The net spin moment per atom and density of states near the Fermi level of 7 crystals of space group I4/mcm are given in the table. All of them were obtained from calculations with LDA in VASP. Before these calculations, the structures were relaxed with PBEsol, which is a different method from the one used for the values here.

```
crystal  net moment per atom (μB)  DOS within 0.2 eV of the Fermi level (states/eV per atom)
MnSn2                       0.632                                                        0.6
SrRuO3                      0.229                                                        0.8
Fe2B                        0.939                                                        1.0
Co2B                        0.518                                                        1.1
Co2Cu                       1.062                                                        1.2
Co2Ni                       1.337                                                        1.2
Co2Pd                       1.302                                                        1.3
```

- Co2Ni has the largest net spin moment per atom in the table, at 1.337 μB. The smallest net spin moment per atom belongs to SrRuO3, at 0.229 μB.
- As a rough guide, the crystals whose net spin moment per atom is larger are mostly also the ones whose density of states near the Fermi level is higher.
- Compare MnSn2 with SrRuO3: the net spin moment per atom is 0.632 μB for MnSn2 and 0.229 μB for SrRuO3, so MnSn2 has the larger net spin moment per atom. Even so, its density of states near the Fermi level of 0.6 states/eV per atom is lower than the 0.8 states/eV per atom of SrRuO3.
- The 4 crystals that contain cobalt have a mean net spin moment per atom of 1.055 μB, the others one of 0.600 μB.